I calculated the shear modulus, band gap and bulk modulus of 12 crystals of two elements with PBE+D3(BJ). The program used was CP2K. The results are collected in the table.

| crystal | shear modulus (GPa) | band gap (eV) | bulk modulus (GPa) |
|---|---|---|---|
| AgBr (zinc blende) | 2 | 0.982 | 32 |
| AgS (zinc blende) | 2 | 0.000 | 67 |
| Cu2O (Pn-3m) | 5 | 0.447 | 122 |
| BaCl2 (CdI2 type) | 6 | 4.728 | 15 |
| Li3Ag (I4/mmm) | 12 | 0.000 | 32 |
| InTe (C2/m) | 16 | 0.000 | 29 |
| Ba3Ge2 (P4_32_12) | 16 | 0.389 | 30 |
| BiSb (R3m) | 25 | 0.000 | 41 |
| InP (wurtzite) | 30 | 0.599 | 65 |
| InP (zinc blende) | 31 | 0.548 | 65 |
| InN (wurtzite) | 52 | 0.000 | 127 |
| AlN (zinc blende) | 123 | 3.322 | 196 |

There is no obvious pattern linking the shear modulus to the band gap in these data.